For this exercise we computed the minimum direct gap and volume per atom of 8 crystals of space group C2/m with PBE+D3(BJ), using the unnamed code, and collected the results in the following table. The mean atomic mass in the table is not a result of the calculations, since it follows directly from the chemical formula.

```
crystal  minimum direct gap (eV)  volume per atom (Å³)  mean atomic mass (u)
W2SeS3                     1.460                 18.08                    90
HfPt2S6                    1.058                 19.33                    85
Sn2SeS3                    1.087                 23.46                    69
CuAsBr4                    0.263                 26.00                    76
AgSbCl4                    1.636                 27.03                    62
AlBr3                      3.682                 27.14                    67
LiAsI4                     1.482                 32.28                    98
MgCdI4                     2.484                 34.57                   107
```

There is a general tendency in the table for the volume per atom to increase as the minimum direct gap increases. You can see an exception in W2SeS3 and CuAsBr4: W2SeS3 has the larger minimum direct gap of the two, 1.460 eV compared with 0.263 eV, and still its volume per atom (18.08 Å³) is smaller than that of CuAsBr4 (26.00 Å³). The minimum direct gap is largest for AlBr3, at 3.682 eV, and smallest for CuAsBr4, at 0.263 eV.